Calculations with r2SCAN in VASP were made for 9 crystals of space group P3m1, and the mean nearest-neighbour distance and density obtained from them are listed below. The mean atomic mass was derived from the formula of each crystal rather than from the calculations.

| crystal | mean nearest-neighbour distance (Å) | mean atomic mass (u) | density (g/cm³) |
|---|---|---|---|
| W3MoN4 | 1.993 | 87.9 | 12.425 |
| Zn3Te2S | 2.487 | 80.6 | 5.254 |
| GaAgO2 | 2.037 | 52.4 | 7.494 |
| Ta3Nb5C8 | 2.269 | 69.0 | 9.893 |
| VWSi2C4 | 1.906 | 42.4 | 6.307 |
| CoNiPdSi6 | 2.308 | 43.6 | 5.301 |
| AlGa2Sb2As | 2.560 | 80.8 | 4.961 |
| Ag2ICl | 2.662 | 94.5 | 5.069 |
| Cd3HgSeS3 | 2.568 | 89.1 | 5.591 |

As a tendency, the density decreased across the table as the mean nearest-neighbour distance increased. One exception was Ta3Nb5C8: its mean nearest-neighbour distance was larger than that of VWSi2C4 (2.269 Å against 1.906 Å), yet its density, 9.893 g/cm³, was higher than the 6.307 g/cm³ of VWSi2C4. A further exception was Cd3HgSeS3. Its mean nearest-neighbour distance (2.568 Å) was larger than that of Zn3Te2S (2.487 Å), yet its density (5.591 g/cm³) was higher than the 5.254 g/cm³ found for Zn3Te2S. The largest mean nearest-neighbour distance in the table was that of Ag2ICl, 2.662 Å, and the smallest was that of VWSi2C4, 1.906 Å.